Table of maximum atomic spin moments for crystals that contain barium

The following 9 crystals that contain barium are shown with maximum atomic spin moments. The calculations used WC and were run in SIESTA. The structures were not relaxed with the method used here. They were relaxed with PBE first. Unlike the other values, the mean atomic mass follows directly from the formula.

```json
[
  {"crystal": "Ba3NaRu2O9", "structure": "P6_3/mmc", "mean atomic mass (u)": 52.07, "max. spin moment of an atom (μB)": 0.0},
  {"crystal": "BaSrRu2O6", "structure": "P4/mmm", "mean atomic mass (u)": 52.31, "max. spin moment of an atom (μB)": 1.2},
  {"crystal": "Ba2ZrRuO6", "structure": "Fm-3m", "mean atomic mass (u)": 56.29, "max. spin moment of an atom (μB)": 1.3},
  {"crystal": "KBa3Ru2O9", "structure": "P6_3/mmc", "mean atomic mass (u)": 53.15, "max. spin moment of an atom (μB)": 1.5},
  {"crystal": "Ba2CrSi2O8", "structure": "P4bm", "mean atomic mass (u)": 39.29, "max. spin moment of an atom (μB)": 1.9},
  {"crystal": "BaCoSO", "structure": "Cmcm", "mean atomic mass (u)": 61.08, "max. spin moment of an atom (μB)": 2.4},
  {"crystal": "BaSrCrBiSe6", "structure": "F-43m", "mean atomic mass (u)": 95.98, "max. spin moment of an atom (μB)": 2.6},
  {"crystal": "BaCaMn2O6", "structure": "P4/mmm", "mean atomic mass (u)": 38.33, "max. spin moment of an atom (μB)": 2.6},
  {"crystal": "BaHfFe2O6", "structure": "R32", "mean atomic mass (u)": 52.35, "max. spin moment of an atom (μB)": 3.3}
]
```

In this table, the maximum atomic spin moment does not clearly track the mean atomic mass. The maximum atomic spin moment is largest for BaHfFe2O6 (3.3 μB) and smallest for Ba3NaRu2O9 (0.0 μB).